For 11 point defects in crystals that contain oxygen I calculated the gap between filled and empty levels and maximum atomic spin moment with rSCAN, using VASP. The results are in the table. I used structures that had been relaxed beforehand with PBEsol.

```
crystal     crystal structure                                      defect  gap between filled and empty levels (eV)  max. spin moment of an atom (μB)
Cr2O3                    R-3c            O interstitial, cell of 41 atoms                                      2.29                               2.7
HfSi3O8                  C2/m                                     12.5% N                                      1.91                               0.6
Ba2SrTi3O9               Amm2                                     5.56% N                                      1.12                               0.5
ZnSnO3                   C2/m                                     16.7% N                                      0.71                               0.6
Al3GaO6                    Cm  Al vacancy (site 3 of 3), cell of 29 atoms                                      0.14                               0.6
Na3SbO3                 I-43m                Sb vacancy, cell of 27 atoms                                      0.08                               0.7
Si3Bi2O9               P6_3/m                  Pb-doped, cell of 28 atoms                                      0.04                               0.2
CdSnO3                   C2/m                Sn vacancy, cell of 29 atoms                                      0.00                               0.9
LiTaGeO5                 C2/c                  Ga-doped, cell of 32 atoms                                      0.00                               0.2
Fe2Se3O9               P6_3/m            H interstitial, cell of 29 atoms                                      0.00                               4.1
TiO2                     Pbcn                Ti vacancy, cell of 23 atoms                                      0.00                               0.7
```

In this table the gap between filled and empty levels and the maximum atomic spin moment showed no clear relation.